## Point defects in crystals that contain germanium: maximum atomic spin moment and maximum gap near the Fermi level

Calculations with HSEsol in VASP gave the maximum atomic spin moment and maximum gap near the Fermi level of 14 point defects in crystals that contain germanium. The table shows the results. All structures were first relaxed with PBEsol. The calculations here used those structures.

| crystal | crystal structure | defect | max. spin moment of an atom (μB) | max. gap near the Fermi level (eV) |
|---|---|---|---|---|
| SiGe5N8 | Pm | N vacancy (site 2 of 8), cell of 27 atoms | 0.2 | 1.31 |
| SiGe2Sn3N8 | Pm | In-doped, cell of 28 atoms | 0.2 | 1.44 |
| Si5GeN8 | Pm | 10% Al | 0.2 | 4.94 |
| Rb2GeS3 | C2/m | 16.7% Br | 0.2 | 1.22 |
| Ge2SeS | – | In-doped, sheet, cell of 32 atoms | 0.3 | 0.69 |
| TiGeN2O | Cm | 8.33% C | 0.3 | 1.60 |
| Si3Ge3N8 | R3 | Ge vacancy, cell of 27 atoms | 0.6 | 2.21 |
| GeSn3O8 | Pmmm | Sn vacancy (site 1 of 3), cell of 23 atoms | 0.6 | 0.47 |
| Ge3Sn3N8 | Pm | Sn vacancy (site 1 of 3), cell of 27 atoms | 0.6 | 1.27 |
| Ge3N4 | P6_3/m | Ge vacancy, cell of 27 atoms | 0.8 | 1.22 |
| GeO2 | P4_2/mnm | Fe-doped, cell of 24 atoms | 1.9 | 1.80 |
| Si2GeN4 | Cc | Cr-doped, cell of 28 atoms | 1.9 | 2.50 |
| Ge2SiN4 | R3m | Cr-doped, cell of 28 atoms | 2.0 | 2.02 |
| CrGeTe3 | – | 25% Al, sheet | 3.4 | 1.18 |

The maximum gap near the Fermi level and the maximum atomic spin moment appear unrelated in this table. The maximum gap near the Fermi level is largest for Si5GeN8 with 10% Al, at 4.94 eV. It is smallest for the Sn vacancy in GeSn3O8, at 0.47 eV.